Crystals of space group P6_3/mmc compared by density of states near the Fermi level, formation energy, lattice parameter c and degree of spin polarisation near the Fermi level

Calculated values of density of states near the Fermi level, formation energy, lattice parameter c and degree of spin polarisation near the Fermi level for 7 crystals of space group P6_3/mmc are collected in the table. The calculations used LDA in the unnamed code.

| crystal | DOS within 0.2 eV of the Fermi level (states/eV per atom) | formation energy (eV/atom) | c (Å) | degree of spin polarisation (%) |
|---|---|---|---|---|
| MnRuGe | 0.57 | -0.0701 | 5.0354 | 2.4 |
| MnNiGe | 0.65 | -0.2134 | 5.0890 | 11.3 |
| MnCoGe | 0.82 | -0.1969 | 4.9466 | 17.9 |
| MnPtGe | 0.69 | -0.1770 | 5.3741 | 18.3 |
| Mn3Ge | 1.46 | -0.0409 | 4.0538 | 52.2 |
| Mn3Sn | 1.42 | 0.1793 | 4.1665 | 66.0 |
| BaVS3 | 0.73 | -1.5673 | 5.4433 | 74.6 |

At the top of the range, BaVS3 reaches a degree of spin polarisation near the Fermi level of 74.6 %. At the bottom stands MnRuGe with 2.4 %. On the whole, the crystals with a higher degree of spin polarisation near the Fermi level are also those with a higher density of states near the Fermi level, with some exceptions. Against the trend, the density of states near the Fermi level of BaVS3 (0.73 states/eV per atom) is lower than that of Mn3Ge (1.46 states/eV per atom), even though the degree of spin polarisation near the Fermi level of BaVS3 is higher, 74.6 % against 52.2 %.